Below are calculated values for 9 crystals of space group P4mm that contain arsenic. The table gives the elastic constant C11, bulk modulus and volume per atom, computed with PET-OMAD-S in UPET.

| crystal | C11 (GPa) | bulk modulus (GPa) | volume per atom (Å³) |
|---|---|---|---|
| K2Ca2SbAs | 39.6 | 20.09 | 35.142 |
| KNaMg2As2 | 67.2 | 29.66 | 24.733 |
| CsLuScAsC | 67.7 | 31.58 | 29.923 |
| CsSc2AsC | 77.8 | 33.03 | 28.396 |
| Li2PbAsP | 53.1 | 41.64 | 20.989 |
| Ga2InAsP2 | 134.2 | 67.00 | 19.090 |
| YMg2AsC | 176.0 | 75.00 | 18.128 |
| Cu4SbAs | 151.0 | 108.22 | 14.801 |
| TaVSi2As2 | 258.3 | 156.20 | 14.958 |

As a tendency, the volume per atom is smaller in crystals whose bulk modulus is higher. Compare CsLuScAsC with KNaMg2As2. The bulk modulus is 31.58 GPa for CsLuScAsC and 29.66 GPa for KNaMg2As2. The volume per atom is 29.923 Å³ for CsLuScAsC and 24.733 Å³ for KNaMg2As2, so it is larger for the crystal with the higher bulk modulus.